## Effective electron mass, effective hole mass and band gap for a set of crystals that contain selenium

Calculated with GLLB-SC in GPAW, the effective electron mass, effective hole mass and band gap of 9 crystals that contain selenium are collected in the table below. Prior to the calculations, each structure was relaxed with rVV10. The mean atomic mass is not a calculated result. It follows directly from the formula.

| crystal | electron mass (mₑ) | hole mass (mₑ) | mean atomic mass (u) | band gap (eV) |
|---|---|---|---|---|
| Mo4Te7Se (Pm) | 0.82 | 1.902 | 113.00 | 1.062 |
| Ge4SeS3 (R3m) | 0.34 | 0.420 | 58.21 | 0.912 |
| Sc2Ge2Se5 (P-3m1) | 0.28 | 0.449 | 70.00 | 1.419 |
| W4Te7Se (Pm) | 0.55 | 0.517 | 142.29 | 1.086 |
| Ge3SnTeSe3 (Pm) | 0.30 | 0.408 | 87.64 | 0.798 |
| GeSnBi4Se8 (C2/m) | 0.18 | 0.216 | 118.50 | 0.789 |
| SnPb3TeSe3 (Pm) | 0.18 | 0.153 | 138.10 | 0.562 |
| Ge4Se3S (R3m) | 0.33 | 0.209 | 69.94 | 0.768 |
| Ge2TeSe (Pmc2_1) | 0.22 | 0.532 | 87.96 | 1.063 |

Crystals with a larger band gap mostly have a larger effective hole mass as well, though not in every case. Against the tendency, Sc2Ge2Se5 shows a larger band gap than Mo4Te7Se (1.419 eV vs. 1.062 eV), while its effective hole mass is smaller (0.449 mₑ vs. 1.902 mₑ).

Similar band gap does not guarantee similar effective hole mass: Mo4Te7Se (1.062 eV, 1.902 mₑ) and Ge2TeSe (1.063 eV, 0.532 mₑ) are a case in point. Splitting the table, the 3 crystals that contain tin average 0.716 eV in band gap, while the remaining ones average 1.052 eV. Band gap ranges from 0.562 eV for SnPb3TeSe3 up to 1.419 eV for Sc2Ge2Se5.